Below are the Debye temperature, volume per atom and Poisson's ratio of 12 crystals that contain nickel. None of these numbers are measured. They come from PET-OMat-S calculations done in UPET.

| crystal | structure | elastic Debye temperature (K) | volume per atom (Å³) | Poisson's ratio |
|---|---|---|---|---|
| NiPtSiGe | Pmn2_1 | 308.7 | 14.608 | 0.343 |
| Ni7RuSi8 | Cm | 484.2 | 12.377 | 0.319 |
| Ni4SiGeO8 | F-43m | 620.8 | 9.911 | 0.289 |
| VCo3NiMo | C2 | 449.7 | 11.761 | 0.323 |
| ZnCdNi4O8 | I-4 | 425.2 | 10.849 | 0.343 |
| Zn2Ni6C | Fm-3m | 454.3 | 10.797 | 0.312 |
| InNi2Bi | Pmn2_1 | 213.5 | 17.749 | 0.362 |
| Ni2CuIr3 | P3m1 | 357.3 | 13.164 | 0.316 |
| Al3NiAg2 | P4/mmm | 267.8 | 15.097 | 0.386 |
| TmNiP | half-Heusler | 339.2 | 17.043 | 0.296 |
| TiAlCoNi | Pmmm | 435.9 | 12.640 | 0.332 |
| NiAg | P4/mmm | 297.6 | 14.113 | 0.346 |

The volume per atom is largest for InNi2Bi, with 17.749 Å³, and smallest for Ni4SiGeO8, with 9.911 Å³. If you compare volumes per atom and Debye temperatures, the crystals with the larger volumes per atom mostly have the lower Debye temperatures. Ni7RuSi8 and ZnCdNi4O8 are a case where the trend breaks. Although Ni7RuSi8 has the larger volume per atom, at 12.377 Å³ versus 10.849 Å³, its Debye temperature is higher, at 484.2 K versus 425.2 K.